## Lattice parameter a, density and band gap of crystals of space group I-4 that contain selenium

Here we list 7 crystals of space group I-4 that contain selenium together with their lattice parameter a, density and band gap. The values are results of PBEsol calculations that we run in GPAW 26.7.0. The mean atomic mass is not a calculated result. It follows from the formula.

```
crystal,a (Å),mean atomic mass (u),density (g/cm³),band gap (eV)
Al2CuAuSe4,5.697,78.80,5.78,0.5
ZnCu2SiSe4,5.528,67.06,5.34,0.6
CaIn2Se4,6.807,83.66,4.99,1.5
Al2CuAgSe4,5.722,67.66,4.94,0.9
CaGa2Se4,6.604,70.77,4.60,2.1
Al2CdSe4,5.733,68.89,4.53,2.0
CaAl2Se4,6.588,58.56,3.85,2.9
```

- As a rule, where the density is higher, the band gap is smaller.
- One departure is seen for CaIn2Se4, whose density of 4.99 g/cm³ is higher than the 4.94 g/cm³ of Al2CuAgSe4, while its band gap of 1.5 eV is larger than the 0.9 eV of Al2CuAgSe4.
- On average, the band gap comes to 0.7 eV for the 3 crystals that contain copper and to 2.1 eV for the rest.
- The series CaAl2Se4 2.9 eV, CaGa2Se4 2.1 eV, CaIn2Se4 1.5 eV replaces one element by the next one down its group, and the band gap drops each time.

In most cases, the band gaps from PBEsol come out smaller than measured.